# Sheets that contain titanium compared by mean nearest-neighbour distance and work function

For 13 sheets that contain titanium, the following table gives the mean nearest-neighbour distance and work function as calculated with PBE+D3(BJ) in VASP.

| crystal | form | mean nearest-neighbour distance (Å) | work function (eV) |
|---|---|---|---|
| TiMoS4 | 2 layers | 2.40 | 6.13 |
| TiS2 | 2 layers | 2.41 | 5.81 |
| Ti3SnS8 | single layer | 2.45 | 6.03 |
| TiSnS4 | 3 layers | 2.46 | 6.32 |
| TiSeS | 3 layers | 2.47 | 5.39 |
| HfTiSe2S2 | single layer | 2.50 | 5.37 |
| ZrTiSe2S2 | single layer | 2.50 | 5.41 |
| ZrTiSe4 | 3 layers | 2.59 | 5.36 |
| TiSnSe4 | 2 layers | 2.59 | 5.71 |
| ZrTiPTe2 | single layer | 2.64 | 4.94 |
| TiVTe4 | single layer | 2.72 | 4.71 |
| Ti5AlI2 | single layer | 2.79 | 3.81 |
| ZrTiTe4 | 2 layers | 2.80 | 4.88 |

Looking down the work function column, the largest value belongs to TiSnS4 (6.32 eV) and the smallest to Ti5AlI2 (3.81 eV). As a rule of thumb, the work function tends to be smaller where the mean nearest-neighbour distance is larger. There are exceptions. Not all crystals follow this pattern. The mean nearest-neighbour distance is larger for TiSnS4 (2.46 Å) than for TiS2 (2.41 Å), whereas the work function of TiSnS4 (6.32 eV) is larger than that of TiS2 (5.81 eV). The mean nearest-neighbour distance of Ti5AlI2, 2.79 Å, is very close to that of ZrTiTe4, 2.80 Å. Their work function is not: 3.81 eV for Ti5AlI2 and 4.88 eV for ZrTiTe4.